### Table of density of states near the Fermi level and work function for films that contain zirconium

The table lists the density of states near the Fermi level and work function of 8 films that contain zirconium, calculated with PBEsol in GPAW 26.7.0.

| crystal | crystal structure | film | DOS within 0.2 eV of the Fermi level (states/eV per atom) | work function (eV) |
|---|---|---|---|---|
| ZrVP(001) | Pnma | 7.8 Å | 0.84 | 3.90 |
| ZrTiC(11-20) | R3m | 6.4 Å | 1.02 | 3.04 |
| Zr3MoC4(010) | C2/m | 8.1 Å | 0.34 | 3.37 |
| ZrTi2C(11-20) | P6_3/mmc | 7.6 Å | 0.95 | 3.33 |
| ZrTiC2(010) | Pmmn | 9.0 Å | 0.16 | 4.24 |
| ZrTi(100) | Pmmn | 7.6 Å | 1.33 | 3.24 |
| ZrPt(001) | – | 8 Å, Pt at the surface | 0.81 | 4.16 |
| ZrSi(010) | Pnma | 5.7 Å | 0.43 | 3.81 |

No crystal in the table exceeds the work function of ZrTiC2(010), which is 4.24 eV, and none falls below that of ZrTiC(11-20), which is 3.04 eV. Crystals with a larger work function tend to have a lower density of states near the Fermi level. The tendency does not hold for ZrVP(001) and Zr3MoC4(010). The work function of ZrVP(001), 3.90 eV, is larger than that of Zr3MoC4(010), 3.37 eV, but its density of states near the Fermi level, 0.84 states/eV per atom, is higher than the 0.34 states/eV per atom of Zr3MoC4(010). Zr3MoC4(010) and ZrTi2C(11-20) have nearly the same work function (3.37 eV and 3.33 eV) but clearly different densities of states near the Fermi level (0.34 states/eV per atom and 0.95 states/eV per atom).